Listed below are 13 crystals of space group Fd-3m that contain sulfur together with their lattice parameter a and formation energy, as calculated with PBEsol in VASP 6.6.1. Unlike the other columns, the mean atomic mass is not calculated but read off from the formula.

```
crystal,a (Å),formation energy (eV/atom),mean atomic mass (u)
CsW2S6,12.48,-0.45,77.0
Pb2SeS,12.01,-0.54,131.4
PbSnS2,11.64,-0.50,97.5
NaSnS2,11.12,-0.72,51.5
PbS2,10.72,0.01,90.4
ZrS2,10.29,-1.57,51.8
HfS2,10.19,-1.60,80.9
Al3S4,10.00,-0.97,29.9
Cu3S4,9.63,-0.08,45.6
TiS2,9.61,-1.34,37.3
CrS2,9.30,-0.56,38.7
Fe3S4,9.26,-0.49,42.3
Co3S4,9.15,-0.57,43.6
```

Of the crystals in the table, CsW2S6 has the largest lattice parameter a, at 12.48 Å, and Co3S4 the smallest, at 9.15 Å. On the whole, the mean atomic mass is higher in crystals whose lattice parameter a is larger, although not in every case. A counterexample is provided by Al3S4 and Co3S4. With a lattice parameter a of 10.00 Å, Al3S4 lies above Co3S4 at 9.15 Å, but its mean atomic mass, at 29.9 u, is lower than the 43.6 u found for Co3S4. No simple group trend appears in TiS2 9.61 Å, ZrS2 10.29 Å, HfS2 10.19 Å: as one element moves down its group, the lattice parameter a does not change monotonically. For the 3 crystals that contain lead, the lattice parameter a averages 11.46 Å. The other crystals in the table average 10.10 Å.